### Computed formation energy, density of states near the Fermi level and volume per atom for crystals that contain cobalt

Calculations with PBEsol in VASP 6.6.1 gave the formation energy, density of states near the Fermi level and volume per atom listed here for 9 crystals that contain cobalt.

<table>
<tr><th>crystal</th><th>structure</th><th>formation energy (eV/atom)</th><th>DOS within 0.2 eV of the Fermi level (states/eV per atom)</th><th>volume per atom (Å³)</th></tr>
<tr><td>Al5CoNi</td><td>Cm</td><td>-0.216</td><td>0.52</td><td>13.62</td></tr>
<tr><td>HfCoIr2Si4</td><td>Pm</td><td>-0.628</td><td>0.37</td><td>14.22</td></tr>
<tr><td>CoNi3Si4</td><td>R3</td><td>-0.579</td><td>0.28</td><td>10.93</td></tr>
<tr><td>MnCo</td><td>Cmmm</td><td>0.142</td><td>1.57</td><td>10.73</td></tr>
<tr><td>CoCu4</td><td>R-3m</td><td>0.062</td><td>0.57</td><td>11.13</td></tr>
<tr><td>Co2RuSi6</td><td>P-3m1</td><td>-0.496</td><td>0.35</td><td>13.23</td></tr>
<tr><td>Co3InN</td><td>Pm-3m</td><td>-0.163</td><td>0.66</td><td>10.90</td></tr>
<tr><td>CoPtAsP</td><td>Pmm2</td><td>-0.309</td><td>0.60</td><td>14.47</td></tr>
<tr><td>ScHfCo4</td><td>F-43m</td><td>-0.394</td><td>1.09</td><td>12.78</td></tr>
</table>

A higher formation energy tended to go with a higher density of states near the Fermi level. One exception was CoCu4: its formation energy was higher than that of ScHfCo4 (0.062 eV/atom against -0.394 eV/atom), yet its density of states near the Fermi level was lower (0.57 states/eV per atom against 1.09 states/eV per atom). The mean density of states near the Fermi level was 0.33 states/eV per atom for the 3 crystals that contain silicon, against 0.83 states/eV per atom for the rest.